Below are the band gaps of 9 crystals that contain arsenic. These were computed, not measured. We used HSE06@PBE as run in GPAW 26.7.0. The geometries came from an earlier relaxation with PBEsol. Unlike the other columns, the mean atomic mass was not computed. It was derived from the formula. Not all of these crystals are known to be makeable. Some exist only as calculations.

```
crystal     structure  band gap (eV)  mean atomic mass (u)
Nb4As3PO16         P1          3.906                    37
Al4GaAs2P3         P1          2.175                    42
Al5As3P2         Imm2          2.084                    42
Ga3AsP2          P3m1          2.040                    58
GaAl3As4         Amm2          1.871                    56
AlInAsP            Pm          1.793                    62
Al4SbAs3         P3m1          1.250                    57
AlGa2SbAs2       Imm2          1.117                    73
Ga5InAs6           Cm          0.947                    76
```

We saw a tendency in the table. Where the mean atomic mass was higher, the band gap was mostly smaller. The tendency failed for Ga3AsP2 and GaAl3As4. Ga3AsP2 had a higher mean atomic mass (58 u against 56 u). But its band gap of 2.040 eV was larger than the 1.871 eV of GaAl3As4. Nb4As3PO16 had the largest band gap in the table, 3.906 eV. Ga5InAs6 had the smallest, 0.947 eV. The mean band gap was 2.400 eV for the 5 crystals that contain phosphorus. It was 1.296 eV for all other crystals.